### Computed mean nearest-neighbour distance, formation energy and net spin moment per atom for crystals of space group I4mm

We report here the mean nearest-neighbour distance, formation energy and net spin moment per atom of 8 crystals of space group I4mm, as calculated at the PBEsol level in GPAW 26.7.0.

```
crystal	mean nearest-neighbour distance (Å)	formation energy (eV/atom)	net moment per atom (μB)
CsKMnF4	2.3040	-2.53	0.71
RbNaNiF4	2.1451	-2.22	0.29
BaSrRhO4	2.1560	-1.98	0.06
Li4Fe4SbAsP2	2.3987	-0.50	0.08
BaFe2BiP	2.4823	-0.42	0.08
FeCoNi	2.4560	0.01	1.62
FeCoPd	2.4804	0.05	1.58
InFeMo	2.5702	0.15	0.37
```

Of the crystals considered, InFeMo has the largest mean nearest-neighbour distance, at 2.5702 Å, whereas RbNaNiF4, at 2.1451 Å, has the smallest. The formation energy and the mean nearest-neighbour distance broadly increase together across the table. The comparison of RbNaNiF4 with CsKMnF4 runs counter to this trend. Although RbNaNiF4 has the higher formation energy of the two (-2.22 eV/atom against -2.53 eV/atom), its mean nearest-neighbour distance is smaller (2.1451 Å against 2.3040 Å).